### Formation energy and minimum direct gap: crystals that contain silicon

Below are 7 crystals that contain silicon, each with its formation energy and minimum direct gap as calculated with PBEsol in GPAW.

\begin{tabular}{lrrr}
\hline
crystal & structure & formation energy (eV/atom) & minimum direct gap (eV) \\
\hline
Si4GeC5 & I-4m2 & -0.1162 & 1.47 \\
SiGe2Sn3N8 & C2/m & -0.1342 & 1.08 \\
Si2Bi3PO14 & P1 & -1.4728 & 0.72 \\
SiCO4 & Imm2 & -1.7801 & 5.36 \\
HfSi2SnO8 & I-4 & -2.6387 & 3.02 \\
SiO2 & Pbcn & -2.6751 & 5.42 \\
Ti2SiO6 & C222 & -2.9036 & 3.66 \\
\hline
\end{tabular}

The formation energy ranges from -2.9036 eV/atom for Ti2SiO6 up to -0.1162 eV/atom for Si4GeC5. Crystals with a higher formation energy mostly have a smaller minimum direct gap.

Si2Bi3PO14 and Si4GeC5 are one counterexample. The formation energy of Si4GeC5 (-0.1162 eV/atom) is higher than that of Si2Bi3PO14 (-1.4728 eV/atom), but the minimum direct gap of Si4GeC5 (1.47 eV) is larger than that of Si2Bi3PO14 (0.72 eV). HfSi2SnO8 (formation energy -2.6387 eV/atom) and SiO2 (formation energy -2.6751 eV/atom) are nearly level in formation energy. In minimum direct gap they differ clearly, 3.02 eV against 5.42 eV.